Crystals of space group I4/mmm and their Fermi velocity and density of states near the Fermi level

The Fermi velocity and density of states near the Fermi level given below for 13 crystals of space group I4/mmm were obtained from LDA calculations performed with SIESTA. Unlike the other columns, the mean atomic mass is obtained from the formula alone and not from the calculations.

```
crystal	mean Fermi velocity (×10⁵ m/s)	mean atomic mass (u)	DOS within 0.2 eV of the Fermi level (states/eV per atom)
NbGa3	3.57	76	0.2
Pt2Si	10.97	139	0.2
Si	17.65	28	0.4
TiAl3	4.69	32	0.4
HgSe	7.41	140	0.4
SrN2	5.41	39	0.5
WMo2	7.09	125	0.6
V2In	3.52	72	0.7
Pt3Mo	4.36	170	0.8
Re2W	6.71	185	0.8
V2Ga	2.72	57	0.9
V2Al	2.86	43	0.9
Zr2Zn	2.86	83	1.0
```

There is a general tendency for the density of states near the Fermi level to decrease as the Fermi velocity increases. WMo2 and NbGa3 provide a counterexample. The Fermi velocity of WMo2 is higher (7.09 ×10⁵ m/s against 3.57 ×10⁵ m/s), but the density of states near the Fermi level of WMo2 is higher (0.6 states/eV per atom against 0.2 states/eV per atom). Si shows the highest Fermi velocity of all entries, 17.65 ×10⁵ m/s. At the other end of the range lies V2Ga, with 2.72 ×10⁵ m/s.